The following table gives calculated values of estimated Vickers hardness, density and Debye temperature for 12 crystals of space group Imm2 that contain phosphorus. All calculations used PET-MAD-S 1.6 and were run in UPET.

| crystal | estimated Vickers hardness (GPa) | density (g/cm³) | elastic Debye temperature (K) |
|---|---|---|---|
| B3SbP2 | 19 | 4.4 | 734.79 |
| Al5P4N | 9 | 2.5 | 608.17 |
| Ga5P4N | 9 | 4.4 | 453.95 |
| Al6BAs6P | 7 | 3.7 | 427.41 |
| Ga3AsP2 | 7 | 4.5 | 379.51 |
| Al2Ga2InP5 | 7 | 3.6 | 417.35 |
| Ga3As2P | 6 | 4.9 | 347.90 |
| Al5SbP4 | 6 | 2.9 | 450.90 |
| Ga2InAsP2 | 6 | 4.7 | 337.98 |
| Ga5Sb2As2P | 6 | 5.2 | 305.62 |
| Ga5Sb3P2 | 6 | 5.1 | 302.24 |
| In5As4P | 4 | 5.4 | 236.11 |

The Debye temperature ranges from 236.11 K for In5As4P to 734.79 K for B3SbP2. A higher estimated Vickers hardness mostly goes with a higher Debye temperature in this table. An exception: Ga3AsP2 has a higher estimated Vickers hardness than Al5SbP4 (7 GPa and 6 GPa), but the Debye temperature of Ga3AsP2, 379.51 K, is lower than that of Al5SbP4, 450.90 K. Calculations of this type do not establish that all of these crystals can be made, and some have never been more than a model.